Computed Poisson's ratio, transverse speed of sound, density and shear modulus across crystals that contain oxygen

Calculations with MACE-MPA-0+D3(BJ) in MACE give the Poisson's ratio, transverse speed of sound, density and shear modulus shown here. The set holds 14 crystals that contain oxygen. A caution: some of these crystals exist only on paper. Calculations of this kind do not show which ones can be made.

```
crystal        structure  Poisson's ratio  transverse speed of sound (km/s)  density (g/cm³)  shear modulus (GPa)
Si3SnO8             P2/m             0.24                               5.7              5.1                165.4
ScAlO3               R-3             0.29                               5.0              3.9                 99.4
Sc4Al2GaInO12         R3             0.29                               4.3              4.7                 89.0
VGaO4               Cmmm             0.31                               4.1              5.1                 85.0
ScAlIn2O6          P-6m2             0.32                               3.6              5.5                 69.6
Hf4As2BrClO4          P1             0.34                               2.2              9.1                 43.5
GdGa3O6               Cm             0.35                               2.6              6.2                 42.5
KNaTa2O6              R3             0.27                               2.6              6.1                 40.1
NbCuO3                Cc             0.39                               2.6              6.0                 39.8
BaSrSO            P4/mmm             0.25                               2.6              4.6                 32.1
Y2Se2O              Pnma             0.30                               2.4              5.4                 30.4
Si3SnO8               C2            −0.06                               2.8              3.0                 23.9
SnSiO4            C222_1             0.01                               1.9              3.7                 13.5
Cs3RbAs4O8            Pm             0.31                               1.4              4.3                  8.3
```

Look at density and Poisson's ratio side by side. A higher density usually comes with a higher Poisson's ratio. KNaTa2O6 goes against this. Its density is higher than that of VGaO4, 6.1 g/cm³ against 5.1 g/cm³. Yet its Poisson's ratio is lower: 0.27 against 0.31. Of all the crystals here, Hf4As2BrClO4 has the highest density. Its value is 9.1 g/cm³. The lowest density is that of Si3SnO8 (C2), 3.0 g/cm³.